### Point defects in crystals that contain nitrogen: calculated distance to the site's neighbours and change in volume per atom

We calculated distance to the site's neighbours and change in volume per atom for 11 point defects in crystals that contain nitrogen. The method was SevenNet-0, and the program was SevenNet 0.13.0.

```
crystal    crystal structure                                        defect  mean distance to neighbours (Å)  change in volume (%)
ZrHfN2                 P-3m1                                      16.7% Ta                           2.2455                -0.657
HfTi2CN2                Imm2                    Mo-doped, cell of 30 atoms                           2.1959                 0.080
Zr3HfN4                 Pmmm                     O-doped, cell of 32 atoms                           2.3940                 0.283
Li5GaTeN2             P4/mmm                    Cl-doped, cell of 36 atoms                           2.8802                 0.334
Si3N4                 P6_3/m                     O-doped, cell of 28 atoms                           1.8241                 0.426
ZnSnN2                   R3m                     O-doped, cell of 28 atoms                           2.2287                 0.609
Si5GeN8                   Pm                                       6.25% C                           1.7969                 1.089
Ti2NbN3                 Immm  25% W, −2% biaxial strain in the (010) plane                           2.1590                 2.391
Si3Ge3N8                Imm2                    Bi-doped, cell of 28 atoms                           2.1130                 5.213
AlGa2N3                   Cm                                       8.33% S                           2.2688                 5.452
MoN                 P6_3/mmc                                        25% Sn                           2.7390                14.829
```

Knowing the distance to the site's neighbours of a crystal here says little about its change in volume per atom. MoN with 25% Sn has the largest change in volume per atom in the table, at 14.829 %. ZrHfN2 with 16.7% Ta has the smallest, at -0.657 %.